**Calculated density of states near the Fermi level, density and mean nearest-neighbour distance for crystals that contain germanium**

Below are 11 crystals that contain germanium. For each, the density of states near the Fermi level, density and mean nearest-neighbour distance are given. The values come from r2SCAN calculations in VASP.

| crystal | structure | DOS within 0.2 eV of the Fermi level (states/eV per atom) | density (g/cm³) | mean nearest-neighbour distance (Å) |
|---|---|---|---|---|
| WMo2Si5Ge | Cm | 0.1 | 7.945 | 2.5881 |
| Co4SiGe | P-6m2 | 0.8 | 8.653 | 2.3028 |
| VW2Si4Ge2 | C2/m | 0.3 | 9.100 | 2.5857 |
| PtGeTeS | R3m | 0.5 | 8.809 | 2.6458 |
| ScGe2BiO6 | Amm2 | 0.4 | 5.707 | 1.9838 |
| TaSi3Ge3C | P3m1 | 0.3 | 5.506 | 2.2203 |
| VPt4Ge | P-6m2 | 0.8 | 16.515 | 2.5745 |
| Si2GeC | Pmm2 | 0.1 | 3.765 | 2.0893 |
| TiNbSi3Ge | C2 | 0.3 | 5.601 | 2.5617 |
| Si5Ge2C3 | I-4m2 | 0.2 | 3.835 | 2.0283 |
| Si4GeSn3 | P3m1 | 0.0 | 4.374 | 2.5060 |

Split the table. The 8 crystals that contain silicon average 0.3 states/eV per atom in density of states near the Fermi level. The others average 0.6 states/eV per atom. As a rule, the density is higher where the density of states near the Fermi level is higher. The rule is not strict. Not every pair fits. For TaSi3Ge3C the density of states near the Fermi level is 0.3 states/eV per atom and the density is 5.506 g/cm³. For WMo2Si5Ge they are 0.1 states/eV per atom and 7.945 g/cm³. The density of TaSi3Ge3C is lower, although its density of states near the Fermi level is higher.